For 14 crystals of space group P2/m that contain molybdenum, the lattice parameter b, formation energy and mean nearest-neighbour distance given below were calculated with rev-vdW-DF2, using VASP.

| crystal | b (Å) | formation energy (eV/atom) | mean nearest-neighbour distance (Å) |
|---|---|---|---|
| Ta3Mo | 4.5702 | -0.0591 | 2.79 |
| PdMoTe4 | 3.6886 | -0.1099 | 2.71 |
| PtMoTe4 | 3.7492 | -0.1182 | 2.72 |
| PdMoSe4 | 3.4938 | -0.2605 | 2.53 |
| TiMoTe4 | 3.6473 | -0.3823 | 2.75 |
| MoSnSe2S2 | 3.4658 | -0.4315 | 2.51 |
| ZrMoTe4 | 3.7229 | -0.4484 | 2.80 |
| VW2MoSe8 | 3.3104 | -0.4499 | 2.53 |
| MoSnS4 | 3.4518 | -0.5492 | 2.45 |
| TaMoSe4 | 3.3956 | -0.6237 | 2.57 |
| TaReMo2S8 | 3.2077 | -0.7636 | 2.43 |
| ZrMoSe4 | 3.5160 | -0.8408 | 2.60 |
| TaMoSe2S2 | 3.3178 | -0.9170 | 2.48 |
| ZrMoS4 | 3.3998 | -1.1529 | 2.47 |

Ta3Mo has the largest lattice parameter b in the table, 4.5702 Å. The smallest value, 3.2077 Å, belongs to TaReMo2S8. The table shows a tendency for the mean nearest-neighbour distance to rise with the lattice parameter b. Contrary to this tendency, the mean nearest-neighbour distance of MoSnS4 (2.45 Å) is smaller than that of VW2MoSe8 (2.53 Å), even though the lattice parameter b of MoSnS4 (3.4518 Å) is larger than that of VW2MoSe8 (3.3104 Å). MoSnSe2S2 and TaMoSe4 also run counter to the tendency. Although MoSnSe2S2 has the larger lattice parameter b, at 3.4658 Å compared with 3.3956 Å, its mean nearest-neighbour distance of 2.51 Å is smaller than the 2.57 Å of TaMoSe4. Along ZrMoS4 3.3998 Å, ZrMoSe4 3.5160 Å, ZrMoTe4 3.7229 Å, one element descends its group, and each step raises the lattice parameter b.